This table gathers change in volume per atom, density of states near the Fermi level and distance to the site's neighbours for 12 fluorine-doped crystals. All of them came from PBEsol calculations run in the unnamed plane-wave code.

```
crystal	crystal structure	defect	change in volume (%)	DOS within 0.4 eV of the Fermi level (states/eV per atom)	mean distance to neighbours (Å)
AcH2	fluorite	F-doped, cell of 48 atoms	0.238	0.29	2.57
La5Sn3O	I4/mcm	F-doped, cell of 36 atoms	-0.323	0.87	2.47
Y2BiO2	I4/mmm	F-doped, −0.75% biaxial strain in the (001) plane, cell of 25 atoms	-1.602	0.12	2.32
TiC	rock salt	F-doped, cell of 54 atoms	0.536	0.20	2.27
LiInO	P4/mmm	F-doped, cell of 24 atoms	1.325	0.14	2.27
Ti2O	CdI2 type	F-doped, cell of 27 atoms	0.819	0.46	2.20
NbO	Pm-3m	F-doped, cell of 24 atoms	0.968	0.47	2.20
Ta3B4	Immm	F-doped, cell of 35 atoms	1.320	0.27	2.16
Al2CuO4	spinel	F-doped, cell of 28 atoms	1.215	0.45	2.12
SrCu2O3	Cmmm	F-doped, cell of 36 atoms	0.592	0.32	2.08
RuO2	P4_2/mnm	F-doped, cell of 24 atoms	0.952	0.62	2.08
HfWO5	Pm	F-doped, cell of 28 atoms	-0.759	0.06	2.00
```

Among these crystals, F-doped La5Sn3O had the highest density of states near the Fermi level, at 0.87 states/eV per atom, and F-doped HfWO5 the lowest, at 0.06 states/eV per atom. There was no obvious pattern connecting the density of states near the Fermi level to the change in volume per atom in this set.